### On the formation energy, density of states near the Fermi level and volume per atom of crystals of three elements

This section turns to 6 crystals of three elements, whose formation energy, density of states near the Fermi level and volume per atom were computed with PBE+D3(BJ) as implemented in VASP 6.6.1 and are listed in the table that follows. The column of mean atomic masses stands apart from the rest, as these values follow from the formula rather than from the calculations.

| crystal | structure | formation energy (eV/atom) | mean atomic mass (u) | DOS within 0.2 eV of the Fermi level (states/eV per atom) | volume per atom (Å³) |
|---|---|---|---|---|---|
| VSnTe4 | P2/m | -0.190 | 113.3 | 0.71 | 27.498 |
| NbMnS4 | P-6m2 | -0.856 | 46.0 | 0.70 | 17.036 |
| NbMoS4 | P2/m | -0.929 | 52.8 | 0.51 | 17.930 |
| ReMoS4 | Cm | -0.706 | 68.4 | 0.45 | 17.052 |
| Re2SeS3 | Pm | -0.403 | 91.3 | 0.28 | 17.997 |
| CsTlI3 | cubic perovskite | -1.122 | 143.6 | 0.27 | 47.094 |

Looking across the table, the volume per atom is mostly larger where the mean atomic mass is higher, even if this does not hold for every pair of crystals. ReMoS4 runs against this tendency: its mean atomic mass of 68.4 u is higher than that of NbMoS4 (52.8 u), yet its volume per atom, 17.052 Å³, is smaller than the 17.930 Å³ found for NbMoS4. Within this set, CsTlI3 has the largest volume per atom, at 47.094 Å³, whereas NbMnS4 has the smallest volume per atom, at 17.036 Å³.